# Table of minimum direct gap and electron affinity for films with (110) faces

This table gives calculated values of the minimum direct gap and electron affinity for 8 films with (110) faces. The calculations were carried out with PBEsol+D3(BJ) in GPAW. All structures had first been relaxed using PBEsol, and these calculations start from the relaxed geometries.

```
crystal,crystal structure,film,minimum direct gap (eV),electron affinity (eV)
SiO2(110),C222_1,4.3 Å,5.86,2.28
Na2HF(110),P4/mmm,9.4 Å,3.79,0.69
Na4H3F(110),P4/mmm,4.7 Å,3.32,0.95
ZnS(110),zinc blende,17.0 Å,2.26,3.78
Cd2As2O7(110),C2/m,16.4 Å,2.03,5.32
GaN(110),zinc blende,9.5 Å,1.74,4.19
AlAs(110),–,"14 Å, As at the surface",1.32,4.61
MgSiAs2(110),I-42d,4.2 Å,1.24,4.26
```

- The values of minimum direct gap span the interval between MgSiAs2(110), at 1.24 eV, and SiO2(110), at 5.86 eV.
- A larger minimum direct gap usually goes together with a smaller electron affinity in this table.
- The comparison of Cd2As2O7(110) with MgSiAs2(110) runs against this pattern. Although Cd2As2O7(110) has a larger minimum direct gap (2.03 eV versus 1.24 eV), its electron affinity of 5.32 eV is larger than that of MgSiAs2(110) (4.26 eV).